**Calculated density of states near the Fermi level and Fermi velocity for crystals that contain copper**

The following table contains calculated values: the density of states near the Fermi level and Fermi velocity of 6 crystals that contain copper, obtained with LDA (VWN) in FLEUR MaX-R8.1. The geometries entering these calculations come from an earlier relaxation with PBEsol. The mean atomic mass follows from the formula and is therefore not a calculated result.

| crystal | DOS within 0.2 eV of the Fermi level (states/eV per atom) | mean Fermi velocity (×10⁵ m/s) | mean atomic mass (u) |
|---|---|---|---|
| TiAlCu2 (P4mm) | 0.633 | 3.7 | 50 |
| ZnNiCu2 (P4/mmm) | 0.274 | 6.7 | 63 |
| NiCuPdSn (F-43m) | 0.490 | 7.2 | 87 |
| CuSn (P4/nmm) | 0.418 | 9.1 | 91 |
| CuAgPdSn (F-43m) | 0.325 | 10.2 | 99 |
| Cu2AgPt (C2/m) | 0.368 | 7.1 | 108 |

The highest Fermi velocity is found for CuAgPdSn and the lowest for TiAlCu2. A tendency can be seen in the table: a higher mean atomic mass mostly comes with a higher Fermi velocity. An exception is Cu2AgPt. Its mean atomic mass of 108 u exceeds the 91 u of CuSn, but its Fermi velocity, 7.1 ×10⁵ m/s, is lower than that of CuSn, 9.1 ×10⁵ m/s. For the 3 crystals that contain tin, the Fermi velocity averages 8.8 ×10⁵ m/s, against 5.8 ×10⁵ m/s for the other crystals.